### Densities of states near the Fermi level in crystals of space group P3m1

Here we compare densities of states near the Fermi level for 13 crystals of space group P3m1. The values come from calculations with AM05, run in SIESTA. All structures come from an earlier relaxation with PBE. The formula fixes the mean atomic mass. It is not an output of the calculations.

```
crystal,mean atomic mass (u),DOS within 0.2 eV of the Fermi level (states/eV per atom)
In2Au6PdBi,172.7,0.38
HfW2MoN4,87.3,0.35
NiPdGe,79.2,0.51
TaMoN2,76.2,0.33
GeSn3C2,75.5,0.25
ZrHfNbN3,67.4,0.36
RuMoN2,56.3,0.66
NbMoN2,54.2,0.33
AlGaAsN,46.4,0.10
VMoN2,43.7,0.42
TiMoN2,43.0,0.55
NbVCN,42.5,0.67
Si3GeC2,30.2,0.25
```

In this table, density of states near the Fermi level and mean atomic mass show no clear relation. Of all the crystals here, NbVCN has the highest density of states near the Fermi level. Its value is 0.67 states/eV per atom. The lowest density of states near the Fermi level is that of AlGaAsN, 0.10 states/eV per atom.